Computed formation energy, mean nearest-neighbour distance and lattice parameter c for crystals of space group P2 that contain nickel

The following table gives the formation energy, mean nearest-neighbour distance and lattice parameter c for 8 crystals of space group P2 that contain nickel. Every entry is the result of a MACE-MPA-0 calculation performed with MACE.

```
crystal       formation energy (eV/atom)  mean nearest-neighbour distance (Å)   c (Å)
ZrHfCoNi3Si4                       −0.79                                 2.38  5.5460
ZrHfCo3NiSi4                       −0.79                                 2.37  5.5062
Ti2Al5Ni                           −0.25                                 2.69  4.8748
Mg6CoNi2                           −0.09                                 2.65  5.1749
NiPt                               −0.06                                 2.62  4.6437
NiCu3Ir4                            0.10                                 2.60  4.6149
Co4NiCu3                            0.11                                 2.47  4.3726
Co2NiCu3Ir2                         0.11                                 2.56  4.5448
```

The largest lattice parameter c in the table belongs to ZrHfCoNi3Si4 and the smallest to Co4NiCu3. Looking down the table, I see that the crystals with a larger lattice parameter c mostly show a lower formation energy. I note an exception in Mg6CoNi2 and Ti2Al5Ni. Although Mg6CoNi2 has a larger lattice parameter c (5.1749 Å) than Ti2Al5Ni (4.8748 Å), its formation energy of −0.09 eV/atom is higher than the −0.25 eV/atom found for Ti2Al5Ni.